### The band gap, mean nearest-neighbour distance, surface energy and electron affinity of films that contain hafnium from calculation

The table lists the calculated band gap, mean nearest-neighbour distance, surface energy and electron affinity of 6 films that contain hafnium, obtained with PBE in GPAW.

<table>
<tr><th>crystal</th><th>crystal structure</th><th>film</th><th>band gap (eV)</th><th>mean nearest-neighbour distance (Å)</th><th>surface energy (J/m²)</th><th>electron affinity (eV)</th></tr>
<tr><td>HfTiS4(010)</td><td>Pc</td><td>11.9 Å</td><td>0.5</td><td>2.40</td><td>0.347</td><td>5.451</td></tr>
<tr><td>ZrHf2TiO8(010)</td><td>Cmm2</td><td>6.8 Å</td><td>3.4</td><td>1.96</td><td>0.587</td><td>3.868</td></tr>
<tr><td>CaHfPN(11-20)</td><td>R3m</td><td>7.0 Å</td><td>0.9</td><td>2.25</td><td>0.932</td><td>2.913</td></tr>
<tr><td>HfSnO4(110)</td><td>I4_1md</td><td>7.3 Å</td><td>2.3</td><td>2.02</td><td>1.188</td><td>5.473</td></tr>
<tr><td>HfO2(100)</td><td>P4_2/mnm</td><td>12.1 Å</td><td>4.0</td><td>2.04</td><td>1.246</td><td>3.755</td></tr>
<tr><td>HfNF(100)</td><td>Pmn2_1</td><td>8.3 Å</td><td>1.9</td><td>2.03</td><td>1.853</td><td>2.398</td></tr>
</table>

In the table, the largest band gap belongs to HfO2(100) (4.0 eV) and the smallest band gap to HfTiS4(010) (0.5 eV). Where the band gap is larger, the mean nearest-neighbour distance is mostly smaller. Against this tendency, HfO2(100) has a larger band gap than HfSnO4(110) (4.0 eV and 2.3 eV) and still a larger mean nearest-neighbour distance (2.04 Å and 2.02 Å). Averaged over the 3 crystals that contain oxygen, the band gap is 3.2 eV. The remaining crystals average 1.1 eV.